**The gap between filled and empty levels and change in volume per atom of antimony-doped crystals that contain phosphorus**

The table below lists the gap between filled and empty levels and change in volume per atom of 19 antimony-doped crystals that contain phosphorus, all calculated with PBEsol in the unnamed code.

```
crystal      crystal structure                      defect  gap between filled and empty levels (eV)  change in volume (%)
AlGaAsP                     Pm  Sb-doped, cell of 48 atoms                                     1.055                  1.46
In6As5P                   P3m1  Sb-doped, cell of 48 atoms                                     0.000                  0.91
Ag5PS4Cl2                 Amm2  Sb-doped, cell of 36 atoms                                     0.000                  2.74
In2AsP                  Pmn2_1  Sb-doped, cell of 32 atoms                                     0.017                  1.60
Ca3Zn2Cu2P4              P-3m1  Sb-doped, cell of 33 atoms                                     0.000                  2.67
Zn3P2                 P4_2/nmc  Sb-doped, cell of 40 atoms                                     0.000                  2.22
In3AgP2Te2               P-4m2  Sb-doped, cell of 32 atoms                                     0.000                  1.19
Ga5As3P2                   R3m  Sb-doped, cell of 40 atoms                                     0.595                  1.27
CaP                      P-62m  Sb-doped, cell of 72 atoms                                     0.241                  0.89
Cu3PSe4                  I-42m  Sb-doped, cell of 40 atoms                                     0.000                  2.06
ZnP2                    Pna2_1  Sb-doped, cell of 24 atoms                                     1.007                  2.94
BP                    wurtzite  Sb-doped, cell of 72 atoms                                     0.801                  1.30
Na2Ge3P3                  C2/m  Sb-doped, cell of 48 atoms                                     1.009                  1.15
InP                zinc blende  Sb-doped, cell of 32 atoms                                     0.272                  1.51
AlSiP3                    Pnma  Sb-doped, cell of 40 atoms                                     0.000                  1.53
MgSiP2                   I-42d  Sb-doped, cell of 64 atoms                                     0.000                  1.19
ZnCdSi2P4                  I-4  Sb-doped, cell of 40 atoms                                     0.000                  1.96
In3AsP2                   P3m1  Sb-doped, cell of 24 atoms                                     0.000                  2.77
FePI                    Pmn2_1  Sb-doped, cell of 24 atoms                                     0.250                  3.39
```

Among these crystals, Sb-doped FePI has the largest change in volume per atom (3.39 %). The smallest value, 0.89 %, is found for Sb-doped CaP. A first guess might be that gap between filled and empty levels and change in volume per atom go together, but in this table they show no clear relation. Even with almost the same gap between filled and empty levels, 1.007 eV for Sb-doped ZnP2 and 1.009 eV for Sb-doped Na2Ge3P3, these two crystals differ clearly in change in volume per atom, at 2.94 % and 1.15 %.